Calculated band gaps of crystals of three elements

This table gives band gaps for 8 crystals of three elements. They were computed in CP2K 2026.2 at the LDA level. All calculations use crystal structures relaxed previously with rVV10. No calculation is needed for the mean atomic mass, which follows from the formula.

<table>
<tr><th>crystal</th><th>structure</th><th>band gap (eV)</th><th>mean atomic mass (u)</th></tr>
<tr><td>Cd2SeS</td><td>Amm2</td><td>0.00</td><td>84</td></tr>
<tr><td>InB3P4</td><td>Amm2</td><td>0.00</td><td>34</td></tr>
<tr><td>Ni11Ge2Te4</td><td>P4mm</td><td>0.00</td><td>77</td></tr>
<tr><td>Ge2SeS</td><td>Amm2</td><td>0.61</td><td>64</td></tr>
<tr><td>AlB2As3</td><td>Amm2</td><td>0.70</td><td>46</td></tr>
<tr><td>Sn2SeS</td><td>Amm2</td><td>0.33</td><td>87</td></tr>
<tr><td>Pb2SeS</td><td>Amm2</td><td>0.67</td><td>131</td></tr>
<tr><td>MnGa2S4</td><td>P-3m1</td><td>0.00</td><td>46</td></tr>
</table>

Going down the group, the band gap does not move in one direction: Ge2SeS 0.61 eV, Sn2SeS 0.33 eV, Pb2SeS 0.67 eV. Here the mean atomic mass shows no consistent relation to the band gap.